# Formation energy and density of crystals that contain boron

For this table I ran VASP 6.6.1 with PBE on 11 crystals that contain boron and took their formation energy and density from the output.

```
crystal    structure  formation energy (eV/atom)  density (g/cm³)
Nb4BPO2        P-3m1                     −1.0695              7.2
B3AsN2          Imm2                     −0.2127              4.5
YZrCo6B4      P6/mmm                     −0.5260              7.5
MgHgB4C4        P2/m                      0.1006              4.2
In2BN3        Cmc2_1                     −0.1095              6.7
Al3GaB2N6       P3m1                     −0.8667              3.8
Pt3Si3BC        Amm2                      0.4336              7.9
FeCo3B4           Pm                     −0.3825              7.3
In5BN6          Pmm2                      0.1223              6.5
B3Sb2N          P3m1                      0.7734              5.5
Al3B2AsN6       P3m1                     −0.5862              3.8
```

If I take only the 6 crystals that contain nitrogen, the density averages 5.1 g/cm³. The others average 6.8 g/cm³. I looked for a trend between formation energy and density, but the values look scattered.

Whether all these crystals can be made is not something these calculations reveal, and some of them exist only on paper.